# Table of crystals with the rock-salt structure with width of the top valence band and volume per atom

The table lists width of the top valence band and volume per atom for 7 crystals with the rock-salt structure. We compute all values with PBEsol in the unnamed plane-wave code.

| crystal | top valence band width (eV) | volume per atom (Å³) |
|---|---|---|
| SrO | 1.15 | 16.80 |
| KBr | 0.57 | 35.11 |
| MgO | 1.79 | 9.35 |
| KI | 0.64 | 42.98 |
| GaN | 4.70 | 9.39 |
| SrTe | 1.58 | 36.05 |
| BaS | 1.08 | 31.73 |

We see a general tendency for a larger volume per atom to go with a smaller width of the top valence band. Not every pair follows the pattern. For SrTe and BaS, the volumes per atom are 36.05 Å³ and 31.73 Å³, so SrTe has the larger volume per atom, yet the widths of the top valence band are 1.58 eV and 1.08 eV, and the width of the top valence band of SrTe is the larger one. For the width of the top valence band, GaN leads the table with 4.70 eV, and KBr comes last with 0.57 eV. The volume per atom hardly separates MgO (9.35 Å³) from GaN (9.39 Å³). The width of the top valence band does, with 1.79 eV against 4.70 eV.